**Calculated maximum shift of a host atom, defect formation energy and maximum gap near the Fermi level of point defects in crystals that contain scandium**

Table entries give the maximum shift of a host atom, defect formation energy and maximum gap near the Fermi level for 15 point defects in crystals that contain scandium. These values come from PBEsol calculations carried out in Quantum ESPRESSO 7.5.

```json
[
  {"crystal": "Sc3Al2N5", "crystal structure": "C2/m", "defect": "N vacancy (next to 3 Al and 3 Sc), cell of 29 atoms", "max. shift of a host atom (Å)": 0.09, "defect formation energy (eV)": 3.58, "max. gap near the Fermi level (eV)": 0.594},
  {"crystal": "ScAlBi2O6", "crystal structure": "R3", "defect": "O vacancy (next to 1 Al), cell of 29 atoms", "max. shift of a host atom (Å)": 0.38, "defect formation energy (eV)": 4.57, "max. gap near the Fermi level (eV)": 1.049},
  {"crystal": "ScAlInN3", "crystal structure": "P3m1", "defect": "Sc-on-In antisite (site 1 of 2), cell of 36 atoms", "max. shift of a host atom (Å)": 0.06, "defect formation energy (eV)": -3.65, "max. gap near the Fermi level (eV)": 1.411},
  {"crystal": "ScAlN2", "crystal structure": "P3m1", "defect": "Al interstitial, cell of 37 atoms", "max. shift of a host atom (Å)": 0.47, "defect formation energy (eV)": 4.98, "max. gap near the Fermi level (eV)": 1.441},
  {"crystal": "Sc2Al3GaN6", "crystal structure": "Cm", "defect": "N vacancy (next to 1 Al, 1 Ga and 2 Sc), cell of 35 atoms", "max. shift of a host atom (Å)": 0.15, "defect formation energy (eV)": 3.66, "max. gap near the Fermi level (eV)": 1.350},
  {"crystal": "ScAlIn2O6", "crystal structure": "R3", "defect": "Al-on-Sc antisite, cell of 40 atoms", "max. shift of a host atom (Å)": 0.14, "defect formation energy (eV)": 1.64, "max. gap near the Fermi level (eV)": 2.469},
  {"crystal": "ScGa2InO6", "crystal structure": "R3", "defect": "Sc-on-In antisite, cell of 40 atoms", "max. shift of a host atom (Å)": 0.07, "defect formation energy (eV)": -4.90, "max. gap near the Fermi level (eV)": 3.144},
  {"crystal": "Sc3AlN4", "crystal structure": "Pmmm", "defect": "Al-on-Sc antisite (site 2 of 2), +0.75% biaxial strain in the (100) plane, cell of 32 atoms", "max. shift of a host atom (Å)": 0.08, "defect formation energy (eV)": 2.28, "max. gap near the Fermi level (eV)": 0.358},
  {"crystal": "ScInN2", "crystal structure": "R-3m", "defect": "Sc-on-In antisite, cell of 28 atoms", "max. shift of a host atom (Å)": 0.06, "defect formation energy (eV)": -4.45, "max. gap near the Fermi level (eV)": 1.712},
  {"crystal": "Sc3GaIn4N8", "crystal structure": "P3m1", "defect": "N vacancy (site 7 of 8), cell of 47 atoms", "max. shift of a host atom (Å)": 0.18, "defect formation energy (eV)": 4.30, "max. gap near the Fermi level (eV)": 0.474},
  {"crystal": "Sc2AlN3", "crystal structure": "C2/m", "defect": "Al-on-Sc antisite (site 1 of 2), cell of 24 atoms", "max. shift of a host atom (Å)": 0.09, "defect formation energy (eV)": 1.51, "max. gap near the Fermi level (eV)": 0.617},
  {"crystal": "Sc2SO2", "crystal structure": "P6_3/mmc", "defect": "S interstitial, cell of 31 atoms", "max. shift of a host atom (Å)": 1.00, "defect formation energy (eV)": 3.92, "max. gap near the Fermi level (eV)": 0.786},
  {"crystal": "YScAl2In2N6", "crystal structure": "P3m1", "defect": "N vacancy (site 2 of 6), cell of 35 atoms", "max. shift of a host atom (Å)": 0.19, "defect formation energy (eV)": 2.66, "max. gap near the Fermi level (eV)": 0.917},
  {"crystal": "Sc4InN5", "crystal structure": "R-3m", "defect": "N vacancy (site 3 of 3), cell of 29 atoms", "max. shift of a host atom (Å)": 0.10, "defect formation energy (eV)": 3.74, "max. gap near the Fermi level (eV)": 0.822},
  {"crystal": "ScTaPb2O6", "crystal structure": "Amm2", "defect": "O vacancy (next to 1 Pb, 1 Sc and 1 Ta), cell of 29 atoms", "max. shift of a host atom (Å)": 0.24, "defect formation energy (eV)": 5.19, "max. gap near the Fermi level (eV)": 1.197}
]
```

Crystals with a larger maximum shift of a host atom tend to have a higher defect formation energy as well. The S interstitial in Sc2SO2 and the O vacancy in ScTaPb2O6 run against this tendency. The S interstitial in Sc2SO2 has the larger maximum shift of a host atom (1.00 Å against 0.24 Å), yet its defect formation energy is lower (3.92 eV against 5.19 eV). A mean maximum shift of a host atom of 0.37 Å is found for the 5 crystals that contain oxygen. The rest of the table gives a mean of 0.15 Å.